The 13 crystals of space group P2/m in the following table were each treated with rVV10 in the unnamed plane-wave code, and the table shows the calculated density and minimum optical phonon frequency.

| crystal | density (g/cm³) | min. optical phonon at Γ (cm⁻¹) |
|---|---|---|
| BiSbTe3 | 6.73 | 33.9 |
| SiSeS | 3.75 | 114.6 |
| Sb4Te4SeS | 5.83 | 40.6 |
| HfPdTe4 | 7.52 | -51.8 |
| GeSeS | 4.60 | 75.0 |
| Bi4Te4SeS | 7.24 | 35.2 |
| ZrPt3Se4S4 | 7.16 | -109.0 |
| NbPt3Se4S4 | 7.33 | -117.7 |
| TiPtSe4 | 6.84 | -153.1 |
| TiGeSe4 | 5.14 | -46.8 |
| GePbI2Br2 | 5.33 | -40.6 |
| CrPtS4 | 5.65 | 105.8 |
| SnSeS | 5.02 | 59.8 |

- If the crystals are compared in pairs, the one with the higher minimum optical phonon frequency usually has the lower density.
- Compare Sb4Te4SeS with TiGeSe4: Sb4Te4SeS has the higher minimum optical phonon frequency (40.6 cm⁻¹ against -46.8 cm⁻¹) but the higher density (5.83 g/cm³ against 5.14 g/cm³).
- Another pair that breaks the pattern is HfPdTe4 and TiPtSe4. Although HfPdTe4 has the higher minimum optical phonon frequency, at -51.8 cm⁻¹ compared with -153.1 cm⁻¹, its density of 7.52 g/cm³ is higher than that of TiPtSe4, which is 6.84 g/cm³.
- The series SiSeS 3.75 g/cm³, GeSeS 4.60 g/cm³, SnSeS 5.02 g/cm³ differs in one element only, taken successively down its group. Along it, the density rises each time.
- The density ranges from 3.75 g/cm³ for SiSeS to 7.52 g/cm³ for HfPdTe4.
- The mean density is 5.02 g/cm³ among the 3 crystals that contain germanium and 6.31 g/cm³ among the remainder.

Look down the phonon frequencies in the table above. A negative number there stands for an imaginary frequency, and this tells us that the structure is unstable in this form. Calculations of this kind do not tell us whether all of these crystals can actually be made, and some of them exist only on paper.